Density, Debye temperature and shear modulus for a set of crystals of three elements

The table below gives calculated values of the density, Debye temperature and shear modulus for 10 crystals of three elements. All calculations used PET-MAD-S 1.6 as implemented in UPET 0.3.1.

| crystal | structure | density (g/cm³) | elastic Debye temperature (K) | shear modulus (GPa) |
|---|---|---|---|---|
| ScAgS2 | P-42_1m | 4.6 | 345 | 36 |
| Mg3ScAg4 | Im-3m | 6.1 | 277 | 30 |
| In4B3P7 | R3m | 4.4 | 377 | 40 |
| Li4BrCl3 | Pm-3m | 2.5 | 370 | 21 |
| BaCaSi4 | C222_1 | 3.4 | 330 | 28 |
| Al4SbAs3 | P3m1 | 3.8 | 346 | 35 |
| VWN | Cm | 12.3 | 424 | 99 |
| TaWMo2 | P2/m | 14.2 | 338 | 94 |
| Pt2WMo | Pm | 18.2 | 338 | 116 |
| TaWMo4 | Cmmm | 12.8 | 361 | 97 |

Across the table, density and shear modulus broadly rise together. One departure from this trend involves Mg3ScAg4 and In4B3P7: although the density of Mg3ScAg4 is higher (6.1 g/cm³ versus 4.4 g/cm³), its shear modulus, 30 GPa, is lower than that of In4B3P7, 40 GPa.

A further exception is TaWMo2 compared with VWN: its density is higher (14.2 g/cm³ against 12.3 g/cm³), yet its shear modulus is lower (94 GPa against 99 GPa). Separating the 4 crystals that contain tungsten from the rest gives mean densities of 14.4 g/cm³ and 4.1 g/cm³, respectively.